Crystals that contain hafnium, minimum direct gaps from calculation

For 9 crystals that contain hafnium, minimum direct gaps were computed at the PBEsol level using GPAW 26.7.0 with local orbitals and are summarized in the table. Input structures were relaxed with r2SCAN in a separate step. Mean atomic masses are derived from the formulae and do not result from the calculations.

```
crystal     structure  minimum direct gap (eV)  mean atomic mass (u)
Hf2Pt2SeS7         Cm                    0.832                 87.54
Hf2Sn2SeS7         Cm                    0.156                 74.82
Zr2Hf2SeS7         Cm                    0.247                 70.23
ZrHfS4          I-4m2                    0.748                 66.33
Hf2SiSnO8        Imm2                    2.358                 52.65
Zr2HfTiO8          Cm                    2.901                 44.73
HfTiGe2O8        C2/m                    1.251                 41.63
HfSi2O6          C222                    5.249                 36.74
HfSi2GeO8        Pmmm                    1.408                 36.27
```

A larger minimum direct gap is mostly accompanied by a lower mean atomic mass. Hf2Pt2SeS7 deviates from this trend: its minimum direct gap (0.832 eV) exceeds that of Zr2Hf2SeS7 (0.247 eV), yet its mean atomic mass (87.54 u) is higher than that of Zr2Hf2SeS7 (70.23 u).

A second exception is Hf2SiSnO8 against HfTiGe2O8: the minimum direct gap of Hf2SiSnO8 is larger (2.358 eV against 1.251 eV), yet its mean atomic mass is higher (52.65 u against 41.63 u). The minimum direct gap ranges from 0.156 eV for Hf2Sn2SeS7 to 5.249 eV for HfSi2O6.